**A table of band gaps for crystals that contain beryllium**

Below you will find 12 crystals that contain beryllium, together with their band gaps. These numbers were calculated using VASP and vdW-DF-cx. These calculations start from crystal structures that had been relaxed with another method, namely r2SCAN. Bear in mind that the mean atomic mass needs no calculation of this kind, since it comes straight from the formula.

```
crystal       structure  band gap (eV)  mean atomic mass (u)
Be2SiGeAsP3          P1           0.73                    36
Be2SiGeP4           I-4           0.83                    30
Be2SiGeAs3P          P1           0.63                    47
Be2SiGeAs2P2         P1           0.67                    41
Be4HgTe5            I-4           1.82                    87
KNaBeF4            P6_3           6.38                    21
Be2SiGeAs4          I-4           0.59                    52
BeSnPb2Te4         P2/m           0.00                   132
CsNaBeF4           P6_3           6.47                    34
ZnBeS2            I-42d           3.11                    35
RbNaBeF4           P6_3           6.37                    28
NaBeAgF4           P6_3           2.61                    31
```

The mean atomic mass and the band gap tend to move in opposite directions in this table, although not without exception. Not every pair follows this. The band gap of Be4HgTe5 (1.82 eV) is larger than that of Be2SiGeAs2P2 (0.67 eV), even though Be4HgTe5 has a higher mean atomic mass, 87 u against 41 u. The largest band gap in this table is that of CsNaBeF4, 6.47 eV, while the smallest is that of BeSnPb2Te4, 0.00 eV. Bear in mind that these calculations cannot show whether every one of these crystals can be made. Some of them exist only on paper.